The defect formation energy and outward shift of the neighbours given below were computed for 11 point defects in crystals that contain strontium at the SevenNet-0 level, with SevenNet used for all runs.

| crystal | crystal structure | defect | defect formation energy (eV) | mean outward shift of neighbours (Å) |
|---|---|---|---|---|
| SrAlGa | P-6m2 | Sr vacancy, cell of 23 atoms | 2.3 | 0.02 |
| SrCuSb | P6_3/mmc | Cu vacancy, cell of 23 atoms | 0.3 | -0.06 |
| SrPd2As2 | I4/mmm | As vacancy, cell of 24 atoms | 1.0 | 0.35 |
| SrGa2 | P6/mmm | Ga vacancy, cell of 23 atoms | 0.4 | -0.13 |
| Sr2CuAsO6 | Fm-3m | Cu vacancy, cell of 39 atoms | 2.8 | 0.10 |
| SrCa2F6 | I4/mmm | Sr vacancy, cell of 35 atoms | 12.9 | 0.20 |
| SrCaTi2O6 | I-42m | O vacancy (site 2 of 2), cell of 39 atoms | 5.0 | 0.13 |
| Sr2AgPtAs2 | P-6m2 | Pt-on-Ag antisite, cell of 24 atoms | -0.7 | -0.07 |
| Sr3P2O8 | R-3m | Sr vacancy (6-fold site), cell of 51 atoms | 9.3 | 0.08 |
| SrCaF4 | P4/mmm | Sr vacancy, cell of 47 atoms | 12.1 | 0.20 |
| SrTiSeO2 | P4mm | Ti-on-Sr antisite, cell of 30 atoms | 0.7 | -0.14 |

On the whole, outward shift of the neighbours increases along with defect formation energy: where the defect formation energy is higher, the outward shift of the neighbours is usually larger too. A counterexample is given by the Sr vacancy in Sr3P2O8 and the As vacancy in SrPd2As2. Although the Sr vacancy in Sr3P2O8 has the higher defect formation energy (9.3 eV against 1.0 eV), a smaller outward shift of the neighbours is obtained for it (0.08 Å against 0.35 Å). Of the crystals listed, 3 contain calcium. Their mean outward shift of the neighbours is 0.18 Å, against 0.02 Å for the remainder.

Only neutral defects are considered. Their energies are for atoms exchanged with the pure elements.